### Results for films with (010) faces: net spin moment per atom and density of states near the Fermi level

For 7 films with (010) faces, the net spin moment per atom and density of states near the Fermi level were calculated with LDA, using GPAW 26.7.0, and are collected in the following table. The calculations were done on structures that had previously been relaxed with PBE.

| crystal | crystal structure | film | net moment per atom (μB) | DOS within 0.2 eV of the Fermi level (states/eV per atom) |
|---|---|---|---|---|
| ScMnAu4(010) | C2/m | 7.2 Å | 0.71 | 0.59 |
| CrAs(010) | – | 7 Å, As at the surface | 1.26 | 0.82 |
| Cr2AsP(010) | – | 7 Å, P at the surface | 1.19 | 0.82 |
| HfTi2TaSi4(010) | – | 10 Å, Ta at the surface | 0.00 | 0.72 |
| Co9Cu(010) | Amm2 | 18.8 Å | 1.46 | 0.93 |
| Cr2SbAs(010) | – | 7 Å, Sb at the surface | 1.34 | 0.80 |
| CoNi2Ge3(010) | – | 10 Å, Co at the surface | 0.03 | 0.58 |

The density of states near the Fermi level and the net spin moment per atom broadly rise together: the crystals with a higher density of states near the Fermi level mostly have a larger net spin moment per atom. An exception is seen with Cr2AsP(010) and Cr2SbAs(010): Cr2AsP(010) has the higher density of states near the Fermi level (0.82 states/eV per atom against 0.80 states/eV per atom), yet its net spin moment per atom (1.19 μB) is smaller than that of Cr2SbAs(010) (1.34 μB).